The outward shift of the neighbours, defect formation energy, maximum shift of a host atom and density of states near the Fermi level of 10 point defects in crystals that contain tantalum were calculated with r2SCAN, using the unnamed plane-wave code, and are collected in the table.

| crystal | crystal structure | defect | mean outward shift of neighbours (Å) | defect formation energy (eV) | max. shift of a host atom (Å) | DOS within 0.4 eV of the Fermi level (states/eV per atom) |
|---|---|---|---|---|---|---|
| TaWO4 | P-42_1m | W vacancy, cell of 23 atoms | 0.19 | 0.055 | 0.28 | 0.290 |
| TiTaSi4 | Amm2 | Ti vacancy, cell of 29 atoms | -0.10 | 2.033 | 0.17 | 0.299 |
| Ta7Nb9 | Pm-3m | Ta vacancy (site 2 of 3), cell of 31 atoms | -0.17 | 2.373 | 0.17 | 1.159 |
| TiTaRu2 | P4/mmm | Ta vacancy, cell of 31 atoms | -0.01 | 0.949 | 0.11 | 0.412 |
| ZrTaIr2Si2 | Pmn2_1 | Ir-on-Zr antisite, cell of 24 atoms | -0.04 | 2.642 | 0.09 | 0.430 |
| TaAlCu2 | P4/mmm | Al vacancy, cell of 31 atoms | -0.07 | 2.048 | 0.08 | 0.520 |
| TaB | rock salt | B vacancy, cell of 31 atoms | 0.06 | 0.185 | 0.06 | 0.230 |
| ZrTaC2 | R-3m | Zr-on-Ta antisite, cell of 28 atoms | 0.05 | -0.471 | 0.05 | 0.255 |
| Ta3W2 | Fmmm | Ta-on-W antisite, cell of 35 atoms | 0.01 | -0.099 | 0.04 | 0.869 |
| TaNb4Mo5 | P4/mmm | Nb-on-Ta antisite, cell of 40 atoms | 0.00 | 0.135 | 0.01 | 0.702 |

Among the entries, the highest defect formation energy belongs to the Ir-on-Zr antisite in ZrTaIr2Si2, at 2.642 eV, and the lowest to the Zr-on-Ta antisite in ZrTaC2, at -0.471 eV. Crystals with a larger outward shift of the neighbours tend to have a lower defect formation energy. The W vacancy in TaWO4 and the Zr-on-Ta antisite in ZrTaC2 run counter to this trend. The outward shift of the neighbours is 0.19 Å for the W vacancy in TaWO4 and 0.05 Å for the Zr-on-Ta antisite in ZrTaC2, whereas the defect formation energy is 0.055 eV and -0.471 eV, so that the defect formation energy of the W vacancy in TaWO4 is higher despite its larger outward shift of the neighbours.

All defects are taken as neutral. Their energies are given for atoms exchanged with the pure elements.